**Computed minimum direct gaps of selected crystals that contain aluminium**

This table holds calculated minimum direct gaps for 8 crystals that contain aluminium. The calculations were done in the unnamed plane-wave code at the HSEsol level. All structures come from a preceding relaxation carried out with PBEsol. The mean atomic mass in the table is not a result of the calculations. It follows directly from the formula.

\begin{tabular}{lrr}
\hline
crystal & minimum direct gap (eV) & mean atomic mass (u) \\
\hline
Al2In3As5 (Imm2) & 1.20 & 77.30 \\
ScAl2SbO6 (R3) & 3.90 & 31.67 \\
AlGa2In3Sb6 (C2) & 0.59 & 103.45 \\
AlGa2SbAs2 (Imm2) & 1.17 & 73.01 \\
Al3InSb3As (R3m) & 1.35 & 79.50 \\
AlInSbAs (P3m1) & 0.57 & 84.62 \\
NaAlO2 (R-3m) & 6.68 & 20.49 \\
Al2InAsP2 (Cm) & 2.29 & 50.94 \\
\hline
\end{tabular}

Of the crystals in the table, NaAlO2 has the largest minimum direct gap (6.68 eV) and AlInSbAs the smallest (0.57 eV). In most cases, the crystals with a larger minimum direct gap are those with a lower mean atomic mass. The tendency does not hold for Al3InSb3As and AlGa2SbAs2. With 1.35 eV against 1.17 eV, Al3InSb3As has the larger minimum direct gap, but with 79.50 u against 73.01 u, its mean atomic mass is higher. These calculations say nothing about whether all of the crystals can be made, and several of them exist only on paper.